# Computed longitudinal speed of sound, elastic constant C12 and mean nearest-neighbour distance, crystals of two elements

The following table holds calculated longitudinal speed of sound, elastic constant C12 and mean nearest-neighbour distance for 6 crystals of two elements. We run all calculations with r2SCAN in VASP.

| crystal | structure | longitudinal speed of sound (km/s) | C12 (GPa) | mean nearest-neighbour distance (Å) |
|---|---|---|---|---|
| CeSn3 | Cu3Au type | 3.78 | 50.59 | 3.32 |
| Cu2Ge | antifluorite | 4.41 | 103.57 | 2.44 |
| AlAg | R-3m | 4.54 | 97.21 | 2.79 |
| TaAs | I4_1md | 5.15 | 158.15 | 2.61 |
| TaN | NiAs type | 6.45 | 296.91 | 2.23 |
| MoO3 | ReO3 type | 9.48 | 51.39 | 1.89 |

Of all crystals in the table, CeSn3 has the largest mean nearest-neighbour distance (3.32 Å) and MoO3 the smallest (1.89 Å). In most cases, a higher longitudinal speed of sound goes together with a smaller mean nearest-neighbour distance. One departure is seen for AlAg, whose longitudinal speed of sound of 4.54 km/s is higher than the 4.41 km/s of Cu2Ge, while its mean nearest-neighbour distance of 2.79 Å is larger than the 2.44 Å of Cu2Ge.